We calculated the formation energy, volume per atom and maximum atomic spin moment of 13 crystals of space group P-1 with PBEsol, using the unnamed plane-wave code, and collected the results in the table.

```
crystal    formation energy (eV/atom)  volume per atom (Å³)  max. spin moment of an atom (μB)
FeRh2Te4                       -0.297                  20.6                              1.45
FeRh2Se4                       -0.361                  17.0                              1.46
Nb2Cu3O8                       -1.668                  11.4                              0.54
NiP2O6                         -1.785                  12.4                              1.58
V2CuO6                         -1.959                  12.7                              0.55
V2NiO6                         -2.009                  10.5                              1.38
Na4CuPdF8                      -2.139                  12.8                              0.70
Nb2NiO6                        -2.195                  12.1                              1.49
MgMnW2O8                       -2.242                  11.0                              4.06
Ta2NiO6                        -2.278                  12.2                              1.51
TiVMo2O8                       -2.315                  10.5                              0.50
TiV2MoO8                       -2.456                  10.2                              0.97
HfTi2VO8                       -2.989                  10.7                              0.73
```

In this table, maximum atomic spin moment and volume per atom show no clear relation. The 3 crystals that contain copper have a mean maximum atomic spin moment of 0.60 μB, the others one of 1.51 μB.

The maximum atomic spin moment ranges from 0.50 μB for TiVMo2O8 up to 4.06 μB for MgMnW2O8. A series in which one element moves down its group shows the maximum atomic spin moment increasing at every step: V2NiO6 1.38 μB, Nb2NiO6 1.49 μB, Ta2NiO6 1.51 μB.